For 19 crystals that contain tantalum, we collect here the density and volume per atom as obtained from PBE calculations carried out in VASP 6.6.1.

```
crystal,structure,density (g/cm³),volume per atom (Å³)
Ca2ScTaO6,Amm2,4.96,13.5
LaTaP2Cl2,R-3m,5.39,23.2
Ti5Ta3Si8,Pmm2,6.91,15.1
ZrTa2CdO8,Cm,7.10,13.5
Zr3TaSi2Ge2,Fmmm,7.49,18.2
LiTa2CuO6,R3,7.91,11.1
TiTaGe4,F222,8.82,16.3
TiTa2WSi4,Pmm2,9.45,15.5
TaO2,I4_1/a,9.90,11.9
TaAs,wurtzite,10.38,20.5
Ta3Cr2WC6,P3,11.26,11.1
Sr2Ta2GaIr4,C2/m,11.41,22.2
Ta4NbN5,Amm2,13.46,10.9
Ta5MoN6,P-31m,13.92,10.8
Ta5NbHgSn,Pmm2,14.59,18.7
HfTa,I4_1/amd,14.95,20.0
TaW3CN3,P3m1,15.50,10.5
TiTaRe2,P4mm,15.74,15.9
Ta5W3,Im-3m,17.42,17.3
```

- Among these crystals, LaTaP2Cl2 has the largest volume per atom, at 23.2 Å³, while TaW3CN3 has the smallest, at 10.5 Å³.
- Within this table, the volume per atom and the density show no clear relation to each other.
- Density can be written as the mean atomic mass divided by the volume per atom. Expressing these in u and Å³ respectively, one multiplies by 1.6605 to obtain g/cm³.